Listed here are minimum direct gaps for 8 crystals that contain oxygen. They were obtained from calculations with VASP at the PBE0 level. The calculations were performed on structures previously relaxed with PBEsol. Unlike the other columns, the mean atomic mass is obtained from the formula and not computed.

```
crystal     structure  minimum direct gap (eV)  mean atomic mass (u)
Ag2O            Pn-3m                     1.98                    77
Na2O            Pn-3m                     2.51                    21
La3Ti2N3O4      I-4m2                     2.98                    52
Sb2O3            Pccn                     3.67                    58
LaAlO3         I4/mcm                     5.83                    43
GeO2         P4_12_12                     6.11                    35
YbYAl2O6        P-3m1                     6.50                    41
SrHfO3         I4/mcm                     6.52                    63
```

At the upper end of the minimum direct gap range is SrHfO3 with 6.52 eV. At the lower end is Ag2O with 1.98 eV. The mean atomic mass and the minimum direct gap show no consistent trend with respect to each other here.